### Defect formation energy, maximum shift of a host atom, outward shift of the neighbours and maximum gap near the Fermi level of point defects in crystals that contain selenium, a worked exercise

Consider the following 11 point defects in crystals that contain selenium. Their defect formation energy, maximum shift of a host atom, outward shift of the neighbours and maximum gap near the Fermi level were calculated using VASP at the r2SCAN level, and the results are given in the table.

```json
[
  {"crystal": "Zn5HgSe6", "crystal structure": "Pm", "defect": "Se vacancy (site 3 of 6), cell of 23 atoms", "defect formation energy (eV)": 4.138, "max. shift of a host atom (Å)": 0.96, "mean outward shift of neighbours (Å)": -0.172, "max. gap near the Fermi level (eV)": 1.113},
  {"crystal": "CdPb3Se3S", "crystal structure": "R3m", "defect": "Pb-on-S antisite, cell of 32 atoms", "defect formation energy (eV)": 3.323, "max. shift of a host atom (Å)": 0.14, "mean outward shift of neighbours (Å)": 0.086, "max. gap near the Fermi level (eV)": 0.510},
  {"crystal": "Mg2Cd2TeSe3", "crystal structure": "Pmm2", "defect": "Cd-on-Te antisite, cell of 32 atoms", "defect formation energy (eV)": 3.240, "max. shift of a host atom (Å)": 0.84, "mean outward shift of neighbours (Å)": -0.048, "max. gap near the Fermi level (eV)": 1.129},
  {"crystal": "Cd6TeSe5", "crystal structure": "Cm", "defect": "Se vacancy (site 3 of 5), cell of 23 atoms", "defect formation energy (eV)": 2.933, "max. shift of a host atom (Å)": 1.06, "mean outward shift of neighbours (Å)": -0.207, "max. gap near the Fermi level (eV)": 1.187},
  {"crystal": "Pb5Se2S3", "crystal structure": "R-3m", "defect": "Pb vacancy (site 3 of 3), cell of 29 atoms", "defect formation energy (eV)": 2.519, "max. shift of a host atom (Å)": 0.16, "mean outward shift of neighbours (Å)": 0.146, "max. gap near the Fermi level (eV)": 0.971},
  {"crystal": "Li2Cu2TeSe", "crystal structure": "P4mm", "defect": "Te vacancy, cell of 23 atoms", "defect formation energy (eV)": 2.291, "max. shift of a host atom (Å)": 0.29, "mean outward shift of neighbours (Å)": -0.125, "max. gap near the Fermi level (eV)": 1.065},
  {"crystal": "Na4Ag4Te2SeS", "crystal structure": "I4mm", "defect": "Na vacancy (next to 4 Ag, 1 Se and 4 Te), cell of 23 atoms", "defect formation energy (eV)": 2.148, "max. shift of a host atom (Å)": 0.10, "mean outward shift of neighbours (Å)": -0.006, "max. gap near the Fermi level (eV)": 0.708},
  {"crystal": "Tl3AsSe3", "crystal structure": "R3m", "defect": "Tl vacancy, cell of 27 atoms", "defect formation energy (eV)": 1.556, "max. shift of a host atom (Å)": 0.26, "mean outward shift of neighbours (Å)": -0.040, "max. gap near the Fermi level (eV)": 1.153},
  {"crystal": "Cd2TeSe", "crystal structure": "C222", "defect": "Te-on-Se antisite (site 2 of 2), cell of 24 atoms", "defect formation energy (eV)": 0.418, "max. shift of a host atom (Å)": 0.14, "mean outward shift of neighbours (Å)": 0.127, "max. gap near the Fermi level (eV)": 1.047},
  {"crystal": "ZnCd3Se4", "crystal structure": "P-43m", "defect": "Cd-on-Zn antisite, cell of 32 atoms", "defect formation energy (eV)": 0.156, "max. shift of a host atom (Å)": 0.17, "mean outward shift of neighbours (Å)": 0.169, "max. gap near the Fermi level (eV)": 1.166},
  {"crystal": "ZnBeSe2", "crystal structure": "R3m", "defect": "Be-on-Zn antisite, cell of 28 atoms", "defect formation energy (eV)": -0.288, "max. shift of a host atom (Å)": 0.16, "mean outward shift of neighbours (Å)": -0.156, "max. gap near the Fermi level (eV)": 3.015}
]
```

No crystal in the table exceeds the outward shift of the neighbours of the Cd-on-Zn antisite in ZnCd3Se4, which is 0.169 Å, and none falls below that of the Se vacancy in Cd6TeSe5, which is -0.207 Å. Crystals with a larger maximum shift of a host atom tend, on the whole, to have a smaller outward shift of the neighbours. This does not hold for every pair. Although the maximum shift of a host atom of the Cd-on-Zn antisite in ZnCd3Se4 (0.17 Å) is larger than that of the Na vacancy in Na4Ag4Te2SeS (0.10 Å), the outward shift of the neighbours of the Cd-on-Zn antisite in ZnCd3Se4 is larger: 0.169 Å against -0.006 Å. If we group together the 3 crystals that contain sulfur, their outward shifts of the neighbours average 0.075 Å. The other crystals average -0.056 Å. Each defect is neutral, and its energy is given for atoms exchanged with the pure elements.